For 14 films that contain nickel we calculated mean nearest-neighbour distance, ionisation energy and surface energy with PBEsol, using the unnamed plane-wave code, and collected the results in the table.

```
crystal          crystal structure    film  mean nearest-neighbour distance (Å)  ionisation energy (eV)  surface energy (J/m²)
LaNiBi(110)           half-Heusler  11.7 Å                                 2.70                    3.44                    1.0
ScNiSb(110)           half-Heusler  14.9 Å                                 2.55                    3.92                    1.6
HfNiGe(110)           half-Heusler   8.2 Å                                 2.43                    4.10                    2.4
TiNiGe(110)           half-Heusler   7.9 Å                                 2.36                    4.16                    2.4
BaY2NiO5(100)                 Immm   5.6 Å                                 2.15                    3.24                    1.4
NiP2(001)                     Pa-3   5.4 Å                                 2.13                    5.00                    1.2
SrNiO3(10-10)               P6_3mc  18.5 Å                                 2.00                    4.14                    0.6
Na2LiNi3O6(001)                P-1   6.2 Å                                 1.97                    3.44                    0.5
Y2ZnNiO6(11-20)                R-3   8.1 Å                                 1.94                    6.21                    1.2
BaNiF6(11-20)                 R-3m   7.3 Å                                 1.90                    8.43                    0.2
TiNiO3(0001)                   R-3   9.0 Å                                 1.87                    6.95                    1.3
NiWO4(110)                    P2/c   7.1 Å                                 1.86                    7.06                    0.8
MnNiF6(11-20)                  R-3  12.4 Å                                 1.81                    7.98                    0.9
NiMoO4(110)                   Cmcm  14.1 Å                                 1.79                    4.53                    2.1
```

The ionisation energy and the mean nearest-neighbour distance tend to move in opposite directions: a higher ionisation energy usually comes with a smaller mean nearest-neighbour distance. Compare TiNiGe(110) with Na2LiNi3O6(001). With 4.16 eV, TiNiGe(110) has a higher ionisation energy than Na2LiNi3O6(001) (3.44 eV), and still its mean nearest-neighbour distance of 2.36 Å is larger than that of Na2LiNi3O6(001), which is 1.97 Å. We find a further exception in BaNiF6(11-20) and NiMoO4(110). Here BaNiF6(11-20) has the higher ionisation energy, 8.43 eV versus 4.53 eV, while its mean nearest-neighbour distance of 1.90 Å is larger than the value of 1.79 Å for NiMoO4(110).